# Change in volume per atom and distance to the site's neighbours of point defects in crystals that contain tellurium

We calculated the change in volume per atom and distance to the site's neighbours of 10 point defects in crystals that contain tellurium with MACE-MPA-0+D3(BJ), using MACE, and collect the values below.

| crystal | crystal structure | defect | change in volume (%) | mean distance to neighbours (Å) |
|---|---|---|---|---|
| Sb4Te3Se3 | P1 | As-doped, cell of 30 atoms | -1.68 | 2.9467 |
| BiSbTe2Se | Cm | Sn-doped, cell of 30 atoms | -0.79 | 3.0182 |
| Bi4Te3Se3 | Cm | Sb-doped, cell of 30 atoms | -0.55 | 3.0141 |
| ZnTe | zinc blende | Ir-doped, cell of 32 atoms | -0.41 | 2.5974 |
| Ga8Te2Se3S3 | P3m1 | Ge-doped, cell of 48 atoms | -0.01 | 2.5980 |
| Ga3InTeS3 | P3m1 | Zn-doped, cell of 32 atoms | 0.26 | 2.4404 |
| CdTe | zinc blende | I-doped, cell of 32 atoms | 0.58 | 3.0879 |
| Sb2TeSe2 | R3m | Br-doped, +2% biaxial strain in the (0001) plane, cell of 35 atoms | 0.64 | 3.0339 |
| Ga2Tl2TeSe3 | R3m | 16.7% Sb | 2.09 | 2.6356 |
| WMoTeSe3 | P3m1 | In-doped, cell of 24 atoms | 2.39 | 2.8035 |

Of all entries, In-doped WMoTeSe3 has the largest change in volume per atom, 2.39 %, and As-doped Sb4Te3Se3 the smallest, -1.68 %. In these data, the distance to the site's neighbours does not follow the change in volume per atom in any clear way.